I calculated the volume per atom and density of 13 crystals that contain tellurium with PBE+D3(BJ), using VASP 6.6.1, and put the results in the table below. The mean atomic mass isn't a calculated result. It follows directly from the formula.

```
crystal        structure  mean atomic mass (u)  volume per atom (Å³)  density (g/cm³)
NbWTe4                Cm                   131                24.676              8.8
WMoTe3Se              Pm                   124                23.341              8.8
Hf2TeSe3              Pm                   120                25.519              7.8
TaSnTe4             P3m1                   135                28.665              7.8
ZrPtTeSe3             Cm                   108                24.087              7.5
BiSbTe3             R-3m                   143                32.519              7.3
InSbTe2S             R3m                   105                28.234              6.2
TiTeSe                Pm                    85                23.522              6.0
AgInTe2            P-4m2                   119                33.438              5.9
TiPTe3               R-3                    92                25.986              5.9
YPTe2Se2           P-6m2                    89                26.153              5.6
Ga3In9Te5Se6S       P31m                    99                30.614              5.4
Ti2TeSe2S          P-3m1                    69                21.426              5.3
```

Hf2TeSe3 and AgInTe2 have nearly the same mean atomic mass (120 u and 119 u), but their density differs clearly: 7.8 g/cm³ against 5.9 g/cm³. Crystals with a higher mean atomic mass mostly have a higher density as well, though not in every case.

It doesn't hold for every pair. For BiSbTe3 I get a mean atomic mass of 143 u and a density of 7.3 g/cm³, for WMoTe3Se a mean atomic mass of 124 u and a density of 8.8 g/cm³, so BiSbTe3 has the higher mean atomic mass but its density is lower. The density of BiSbTe3 is lower than that of WMoTe3Se despite its heavier atoms, simply because the volume per atom of BiSbTe3 is 32.519 Å³, against 23.341 Å³ for WMoTe3Se. Another exception is Ga3In9Te5Se6S: its mean atomic mass is higher than that of TiTeSe (99 u against 85 u), yet its density is lower (5.4 g/cm³ against 6.0 g/cm³). Ga3In9Te5Se6S has heavier atoms than TiTeSe, yet it is less dense. The reason is that each atom in Ga3In9Te5Se6S occupies 30.614 Å³, while in TiTeSe it occupies 23.522 Å³. Averaged over the 3 crystals that contain sulfur, the density is 5.6 g/cm³. For the rest it is 7.1 g/cm³.